Density of states near the Fermi level and density for a set of crystals of space group Pm

Calculations with PBEsol in GPAW were carried out for 17 crystals of space group Pm, and the resulting density of states near the Fermi level and density are tabulated below.

```
crystal      DOS within 0.2 eV of the Fermi level (states/eV per atom)  density (g/cm³)
SbP3                                                              0.21              4.4
GeSn6C                                                            0.24              6.0
PdPt3Si2Ge2                                                       0.26             12.0
PdPt2RuSi4                                                        0.28             10.2
NiPd3Ge4                                                          0.28              9.1
HfTi3Si3Ge                                                        0.28              6.4
CoNi3SiGe3                                                        0.30              7.9
PtIr3Ge4                                                          0.33             14.2
ZrTi3Si2Ge2                                                       0.37              5.7
TiPtIr2Si4                                                        0.43             10.4
Ni3Au3Sn2                                                         0.52             13.5
HfNb3Si4                                                          0.53              7.6
HfTi2MoSi4                                                        0.55              6.7
ZrTi2NiSi4                                                        0.58              4.9
FeNiBP                                                            0.60              6.8
Nb2CoCu                                                           0.99              9.1
HfTi2Ni2Si3                                                       1.01              6.9
```

The density of states near the Fermi level ranges from 0.21 states/eV per atom for SbP3 to 1.01 states/eV per atom for HfTi2Ni2Si3. The density and the density of states near the Fermi level appear to vary independently of each other in this set. For the 7 crystals that contain germanium, the density of states near the Fermi level averages 0.29 states/eV per atom. The remaining crystals average 0.57 states/eV per atom. Although the density is almost equal for FeNiBP (6.8 g/cm³) and HfTi2Ni2Si3 (6.9 g/cm³), a clear difference in density of states near the Fermi level is found, 0.60 states/eV per atom compared with 1.01 states/eV per atom.